9 films with (11-20) faces, density of states near the Fermi level and work function. All values calculated with r2SCAN in VASP. Before these calculations, all structures had been relaxed with PBEsol.

| crystal | crystal structure | film | DOS within 0.2 eV of the Fermi level (states/eV per atom) | work function (eV) |
|---|---|---|---|---|
| Ta2C(11-20) | CdI2 type | 7.7 Å | 0.57 | 3.558 |
| Re(11-20) | hcp | 9.6 Å | 0.69 | 4.423 |
| Ge4SnC(11-20) | P3m1 | 3.9 Å | 0.70 | 4.601 |
| CoPtO2(11-20) | R-3m | 5.6 Å | 0.37 | 4.965 |
| TiS(11-20) | WC type | 11.3 Å | 0.56 | 3.469 |
| PdS(11-20) | NiAs type | 5.4 Å | 0.58 | 5.233 |
| AuPd(11-20) | – | 8 Å, Pd at the surface | 0.93 | 5.048 |
| TiNbN2(11-20) | P-6m2 | 4.4 Å | 0.53 | 3.778 |
| Ba2NiPdAs2(11-20) | – | 9 Å, Ni at the surface | 0.92 | 3.128 |

Sorting by density of states near the Fermi level gives no clear pattern in work function. Work function: maximum 5.233 eV (PdS(11-20)), minimum 3.128 eV (Ba2NiPdAs2(11-20)).